## Crystals that contain calcium: minimum direct gaps

We calculated the minimum direct gaps of 9 crystals that contain calcium. The method was LDA (VWN), and the program was FLEUR MaX-R8.1. Before these calculations, all structures had been relaxed with PBEsol. The mean atomic mass in the table comes from the formula alone. No calculation was needed for it.

<table>
<tr><th>crystal</th><th>minimum direct gap (eV)</th><th>mean atomic mass (u)</th></tr>
<tr><td>CaZn2P2 (P-3m1)</td><td>0.92</td><td>46.6</td></tr>
<tr><td>CaMgAsI (Pmm2)</td><td>1.24</td><td>66.6</td></tr>
<tr><td>Sr2CaWO6 (Fm-3m)</td><td>2.80</td><td>49.5</td></tr>
<tr><td>SrCaO2 (P4/mmm)</td><td>3.17</td><td>39.9</td></tr>
<tr><td>BaCaZr2O6 (Cmmm)</td><td>3.25</td><td>45.6</td></tr>
<tr><td>K2Ca2BrCl5 (Cmmm)</td><td>4.18</td><td>41.6</td></tr>
<tr><td>Rb2Ca2BrCl5 (Cmmm)</td><td>4.37</td><td>50.8</td></tr>
<tr><td>Cs2Ca2BrCl5 (Cmmm)</td><td>4.81</td><td>60.3</td></tr>
<tr><td>CsCaF3 (cubic perovskite)</td><td>6.95</td><td>46.0</td></tr>
</table>

Of all crystals listed, CsCaF3 has the largest minimum direct gap (6.95 eV). CaZn2P2 has the smallest minimum direct gap (0.92 eV). The data give no sign of a systematic connection between mean atomic mass and minimum direct gap.